Computed static permittivity and effective hole mass for a set of crystals that contain hydrogen

For 6 crystals that contain hydrogen, the table gives the static permittivity and effective hole mass as calculated with PBE+D3(BJ). The calculations were run in VASP 6.6.1.

```json
[
  {"crystal": "CdH2O2", "structure": "P-3m1", "static relative permittivity": 7.9, "hole mass (mₑ)": 1.2},
  {"crystal": "Cs2CaH2Cl2", "structure": "P4/mmm", "static relative permittivity": 6.3, "hole mass (mₑ)": 3.3},
  {"crystal": "LiHO", "structure": "P4/nmm", "static relative permittivity": 7.1, "hole mass (mₑ)": 1.8},
  {"crystal": "CaH2O2", "structure": "P-3m1", "static relative permittivity": 9.9, "hole mass (mₑ)": 1.3},
  {"crystal": "MgH2O2", "structure": "P-3m1", "static relative permittivity": 7.8, "hole mass (mₑ)": 1.3},
  {"crystal": "H2O", "structure": "I4_1/amd", "static relative permittivity": 4.5, "hole mass (mₑ)": 3.5}
]
```

The largest effective hole mass in the table belongs to H2O (3.5 mₑ), and the smallest to CdH2O2 (1.2 mₑ). As a general tendency, the static permittivity and the effective hole mass move in opposite directions: crystals whose static permittivity is higher usually have a smaller effective hole mass. This does not hold for CaH2O2 and CdH2O2. Although CaH2O2 has the higher static permittivity of the two (9.9 against 7.9), its effective hole mass is larger, at 1.3 mₑ against 1.2 mₑ.